With PBE in VASP, we calculate the mean nearest-neighbour distance, formation energy, minimum optical phonon frequency and maximum zone-centre phonon frequency without LO shift of 13 crystals of two elements and list them below.

```
crystal    structure  mean nearest-neighbour distance (Å)  formation energy (eV/atom)  min. optical phonon at Γ (cm⁻¹)  max. phonon at Γ, no LO shift (cm⁻¹)
RhSn       NiAs type                                2.702                       −0.45                            136.4                                196.04
PdPt3     Cu3Au type                                2.798                       −0.02                            119.1                                197.28
AlN        NiAs type                                2.051                       −1.08                            183.1                                775.10
PdTe       NiAs type                                2.823                       −0.35                             71.9                                167.76
Rh2O3           R-3c                                2.050                       −0.71                            188.5                                591.61
WAs2          I4/mmm                                2.680                        0.22                            108.4                                182.33
HfV2     cubic Laves                                2.735                        0.03                            −78.8                                256.45
BP          wurtzite                                1.963                       −0.41                            215.4                                796.34
Ga2Te5          I4/m                                2.735                       −0.24                             56.8                                219.44
Si9Ge            I-4                                2.372                        0.01                            149.1                                495.02
Co2Ir      CdI2 type                                2.511                        0.07                            102.5                                280.70
ZrB2          P6/mmm                                2.070                       −1.02                            448.4                                762.73
CoB             Cmcm                                1.959                       −0.38                            190.8                                687.16
```

The minimum optical phonon frequency and the formation energy mostly move in opposite directions in this table. Compare WAs2 and Ga2Te5. The minimum optical phonon frequency of WAs2 is higher, 108.4 cm⁻¹ against 56.8 cm⁻¹, but its formation energy is higher: 0.22 eV/atom against −0.24 eV/atom. Of all entries, WAs2 shows the highest formation energy (0.22 eV/atom), while AlN shows the lowest formation energy (−1.08 eV/atom).

A negative value in this phonon table stands for an imaginary frequency, and an imaginary frequency means the structure is not stable in this form.